Films that contain tellurium: electron affinity, band gap and ionisation energy

For 7 films that contain tellurium, the electron affinity, band gap and ionisation energy were calculated with LDA. The calculations were run in CP2K, and the results are collected in the table below. The geometries used here come from an earlier relaxation with r2SCAN.

| crystal | crystal structure | film | electron affinity (eV) | band gap (eV) | ionisation energy (eV) |
|---|---|---|---|---|---|
| MgTe(11-20) | wurtzite | 11.4 Å | 3.6 | 2.49 | 6.125 |
| MgZn2Te3(11-20) | P3m1 | 6.5 Å | 3.7 | 1.81 | 5.542 |
| KNaTe(001) | Pnma | 13.9 Å | 2.0 | 1.73 | 3.740 |
| Cd2HgTe2S(010) | Imm2 | 4.5 Å | 4.4 | 1.15 | 5.506 |
| GaTlTe2(100) | I4/mcm | 4.2 Å | 4.6 | 0.77 | 5.350 |
| Hg5TeSe4(100) | I-4m2 | 6.6 Å | 4.7 | 0.56 | 5.257 |
| CdPb4Te4S(11-20) | R3m | 6.6 Å | 4.5 | 0.24 | 4.780 |

The electron affinity ranges from 2.0 eV for KNaTe(001) to 4.7 eV for Hg5TeSe4(100). Crystals with a larger band gap tend to have a smaller electron affinity. The tendency does not hold for MgTe(11-20) and KNaTe(001). Of the two, MgTe(11-20) has the larger band gap, at 2.49 eV compared with 1.73 eV. Its electron affinity, however, is larger: 3.6 eV compared with 2.0 eV.